For each of 9 films that contain tungsten, the table gives the work function and density of states near the Fermi level as calculated with r2SCAN in VASP. The geometries were taken from a prior relaxation with PBEsol.

```
crystal	crystal structure	film	work function (eV)	DOS within 0.2 eV of the Fermi level (states/eV per atom)
AlW2(001)	Fmmm	13.1 Å	5.678	0.78
IrWO4(001)	P2_1/c	10.4 Å	5.301	0.26
Ta2WMo2(010)	Fmmm	6.8 Å	4.819	0.94
Ta2WMo(010)	Immm	9.2 Å	4.808	0.69
TaW2Mo(010)	Cmm2	4.5 Å	4.637	1.00
VWSi4(010)	Cmmm	3.9 Å	4.433	1.12
W2MoN3(11-20)	P-6m2	4.3 Å	4.321	0.61
TiWGe(10-10)	P-62m	12.1 Å	4.307	0.68
WMo2(10-10)	CdI2 type	3.8 Å	4.044	0.96
```

Sorting by density of states near the Fermi level does not bring the values of work function into any recognizable order. VWSi4(010) has the highest density of states near the Fermi level in the table, 1.12 states/eV per atom. The lowest is that of IrWO4(001), 0.26 states/eV per atom.